All values below come from PET-MAD-S 1.6 calculations in UPET and give the surface energy and mean nearest-neighbour distance of 9 films with (11-20) faces.

| crystal | crystal structure | film | surface energy (J/m²) | mean nearest-neighbour distance (Å) |
|---|---|---|---|---|
| PdSe(11-20) | NiAs type | 5.7 Å | 0.493 | 2.513 |
| Ba2CaF6(11-20) | P-3m1 | 6.3 Å | 0.510 | 2.429 |
| Al4SbAs2P(11-20) | P3m1 | 4.1 Å | 0.581 | 2.388 |
| Al3In2As2P3(11-20) | R3m | 8.1 Å | 0.776 | 2.396 |
| SrSi2(11-20) | R-3m | 5.8 Å | 0.869 | 2.553 |
| LaAlO3(11-20) | R-3c | 8.1 Å | 1.593 | 1.961 |
| Hf2AsP(11-20) | P6_3/mmc | 5.5 Å | 1.874 | 2.510 |
| CoPdO2(11-20) | R-3m | 5.7 Å | 1.979 | 1.872 |
| CuPt(11-20) | WC type | 5.5 Å | 2.089 | 2.535 |

The table shows no consistent connection between mean nearest-neighbour distance and surface energy. Of all entries, SrSi2(11-20) has the largest mean nearest-neighbour distance, 2.553 Å, and CoPdO2(11-20) the smallest, 1.872 Å. With almost equal mean nearest-neighbour distances (2.513 Å and 2.510 Å), PdSe(11-20) and Hf2AsP(11-20) still differ clearly in surface energy: 0.493 J/m² against 1.874 J/m².